**Data set of crystals of space group Pnma that contain oxygen with density, mean nearest-neighbour distance and minimum direct gap**

With r2SCAN in the unnamed plane-wave code, the density, mean nearest-neighbour distance and minimum direct gap were calculated for 8 crystals of space group Pnma that contain oxygen. The table collects the results. The mean atomic mass is not a result of the calculations. It follows directly from the chemical formula.

```
crystal  mean atomic mass (u)  density (g/cm³)  mean nearest-neighbour distance (Å)  minimum direct gap (eV)
ScBiO3                  60.39              7.7                               2.1436                      3.4
AlHO2                   15.00              3.4                               1.3795                      6.6
Ba2SiO4                 52.39              5.4                               1.9278                      5.4
LaTa3O9                 63.52              8.6                               1.9979                      3.3
YAlO3                   32.78              5.3                               1.9721                      6.3
YTa3O9                  59.67              8.5                               1.9903                      3.3
Ba2SnO4                 65.34              5.7                               2.1220                      3.5
ScTa3O9                 56.29              8.4                               1.9787                      3.2
```

Of all entries, ScBiO3 has the largest mean nearest-neighbour distance (2.1436 Å) and AlHO2 the smallest (1.3795 Å). A larger mean nearest-neighbour distance usually goes with a higher mean atomic mass in this table, with some exceptions. Against this tendency, ScBiO3 has a larger mean nearest-neighbour distance than LaTa3O9 (2.1436 Å against 1.9979 Å) but a lower mean atomic mass (60.39 u against 63.52 u).